For 9 crystals that contain zinc, the band gaps were calculated with HSE06@PBE. The calculations were run in GPAW, and the results are collected in the table below. Structural relaxation preceded these calculations and was done with LDA. The mean atomic mass requires no calculation of the crystal. It is fixed by the composition.

| crystal | structure | band gap (eV) | mean atomic mass (u) |
|---|---|---|---|
| MgZnO2 | Cmmm | 3.870 | 30 |
| MgZnCd4S6 | Pm | 2.543 | 61 |
| Zn4CdSnO6 | R3 | 2.502 | 49 |
| ZnCd3Se2S2 | Cmm2 | 1.902 | 78 |
| MgZn2CdO4 | P3m1 | 2.040 | 41 |
| ZnCdSe2 | R3m | 1.701 | 84 |
| Li3Zn2SbO6 | C2/m | 4.685 | 31 |
| Mg3ZnS4 | P4/mmm | 2.095 | 33 |
| MgZn5S6 | P3m1 | 3.638 | 45 |

The band gap ranges from 1.701 eV for ZnCdSe2 to 4.685 eV for Li3Zn2SbO6. A higher mean atomic mass usually goes together with a smaller band gap in this table.

The tendency does not hold for MgZnCd4S6 and MgZn2CdO4: MgZnCd4S6 has the higher mean atomic mass, 61 u against 41 u, but a larger band gap, 2.543 eV against 2.040 eV. Averaged over the 5 crystals that contain cadmium, the band gap is 2.138 eV. The remaining crystals average 3.572 eV.